Results for point defects in crystals that contain sulfur: maximum shift of a host atom, defect formation energy and density of states near the Fermi level

The table lists maximum shift of a host atom, defect formation energy and density of states near the Fermi level for 9 point defects in crystals that contain sulfur, calculated with r2SCAN+D3(BJ) in the unnamed plane-wave code.

| crystal | crystal structure | defect | max. shift of a host atom (Å) | defect formation energy (eV) | DOS within 0.4 eV of the Fermi level (states/eV per atom) |
|---|---|---|---|---|---|
| NbW3S8 | Pmm2 | Li interstitial, cell of 25 atoms | 0.087 | -2.13 | 0.1 |
| TaSn2Se4S2 | P3m1 | Se vacancy (site 3 of 4), cell of 35 atoms | 0.617 | 1.60 | 0.3 |
| PtTeS | P-3m1 | S-on-Pt antisite (next to 6 S), cell of 24 atoms | 0.472 | 2.02 | 0.3 |
| NbWMo2S8 | Cm | S vacancy (site 3 of 8), cell of 23 atoms | 0.037 | 3.75 | 0.3 |
| Hf2TeSe2S | Pm | Se vacancy (site 1 of 2), cell of 23 atoms | 0.373 | 3.79 | 0.3 |
| Sc3S2 | R-3m | Ar interstitial, cell of 36 atoms | 0.162 | 3.82 | 0.6 |
| Zr3PtTe4S4 | Pm | S vacancy (site 3 of 4), cell of 23 atoms | 0.070 | 4.16 | 0.3 |
| TiTaMo2S8 | Pmm2 | Mo vacancy (site 2 of 2), cell of 23 atoms | 0.136 | 5.70 | 0.5 |
| TaWSeS3 | P3m1 | S-on-Ta antisite (next to 6 S), cell of 36 atoms | 0.264 | 5.88 | 0.3 |

Defect formation energy and maximum shift of a host atom show no consistent connection in these data.

Each defect is neutral, and the reference for its energy is the pure elements with which atoms are exchanged.